Calculated density and mean nearest-neighbour distance of elemental crystals

The density and mean nearest-neighbour distance in this table belong to 6 elemental crystals and result from calculations with MS-B86bl in VASP.

| crystal | structure | density (g/cm³) | mean nearest-neighbour distance (Å) |
|---|---|---|---|
| Sn | I4_1/amd | 7.22 | 3.03 |
| Ag | fcc | 10.42 | 2.90 |
| Nb | hcp | 8.40 | 2.85 |
| Ta | bcc | 16.93 | 2.85 |
| Ti | bcc | 4.60 | 2.82 |
| Cu | fcc | 9.26 | 2.53 |

Of all entries, Ta shows the highest density (16.93 g/cm³) and Ti the lowest (4.60 g/cm³). If you sort by mean nearest-neighbour distance, the densities come out with no clear pattern.